## Density and lattice parameter a for a set of crystals of space group R-3m that contain nitrogen

Using VASP 6.6.1 with r2SCAN+rVV10, we calculated the density and lattice parameter a of 16 crystals of space group R-3m that contain nitrogen. Here are the numbers. The mean atomic mass needs no calculation of this kind, since the formula fixes it.

| crystal | mean atomic mass (u) | density (g/cm³) | a (Å) |
|---|---|---|---|
| W2N | 127.23 | 17.50 | 2.876 |
| ZrGeN2 | 47.97 | 6.18 | 3.259 |
| HfIN | 106.47 | 8.60 | 3.682 |
| ScGaN2 | 35.67 | 5.71 | 3.113 |
| Zr2Ti4NbN7 | 40.35 | 6.46 | 3.083 |
| Sr2N | 63.08 | 3.56 | 3.827 |
| Zr3TaN4 | 63.83 | 9.12 | 3.204 |
| GeSnN2 | 54.84 | 7.10 | 3.282 |
| TaNb4N5 | 62.26 | 9.48 | 3.135 |
| NaN3 | 16.25 | 1.95 | 3.549 |
| TaNb3N4 | 64.46 | 9.83 | 3.136 |
| ScInN2 | 46.95 | 6.50 | 3.259 |
| ScAlN2 | 24.99 | 4.23 | 3.036 |
| TiNb3N4 | 47.83 | 7.65 | 3.071 |
| ZrTi6N7 | 34.03 | 5.74 | 3.030 |
| TaV3N4 | 48.73 | 8.81 | 2.964 |

The density is highest for W2N (17.50 g/cm³) and lowest for NaN3 (1.95 g/cm³). The mean atomic mass and the density mostly move together here. A crystal with a higher mean atomic mass usually also has a higher density.

The trend does not hold for Sr2N and ScInN2. The mean atomic mass is 63.08 u for Sr2N and 46.95 u for ScInN2, while the density is 3.56 g/cm³ for Sr2N, which is lower than the 6.50 g/cm³ of ScInN2. A volume per atom of 29.461 Å³, against 11.998 Å³ for ScInN2, is what makes Sr2N the less dense crystal, despite its heavier atoms. A further exception shows up for HfIN and TaNb4N5. With 106.47 u against 62.26 u, HfIN has the higher mean atomic mass of the two, while its density (8.60 g/cm³) is lower than that of TaNb4N5 (9.48 g/cm³). Why is HfIN less dense than TaNb4N5 when its atoms are heavier? Each atom in HfIN has 20.559 Å³ to itself, against 10.906 Å³ in TaNb4N5, and that larger volume wins out.